**Volume per atom and density of crystals of space group Pm-3m**

Calculated volume per atom and density are tabulated for 17 crystals of space group Pm-3m. Calculations were done with PBE in VASP 6.6.1.

```
crystal	volume per atom (Å³)	density (g/cm³)
Hf3AlN4	11.28	11.4
Pd3PbC	15.74	11.4
Ho3RuP	26.90	7.7
Te4O	24.04	7.3
MgCd3O4	12.89	6.9
Ge3AsN	17.65	5.8
Ba3ZnO4	20.04	5.6
Ga3InP4	18.34	5.1
Ge3Se4	25.18	5.0
NaMo6	32.34	4.4
Ba3As2	47.49	3.9
Sn3Cl5	28.71	3.9
Sr2Br3	42.62	3.2
Ba3MgCd	58.21	3.1
Cs3Cl2	62.97	2.5
Na3ScAg	32.89	2.2
Li3GeN	20.62	1.7
```

Where the density is higher, the volume per atom is usually smaller. The trend is not followed by Ba3As2 and Li3GeN. The density of Ba3As2 is higher (3.9 g/cm³, against 1.7 g/cm³ for Li3GeN), while the volume per atom of Ba3As2, at 47.49 Å³, is larger than the 20.62 Å³ of Li3GeN. The density of Ba3As2 exceeds that of Li3GeN in spite of a larger volume per atom. This follows from the heavier atoms of Ba3As2, with a mean atomic mass of 112 u against 21 u, since density equals mean atomic mass divided by volume per atom.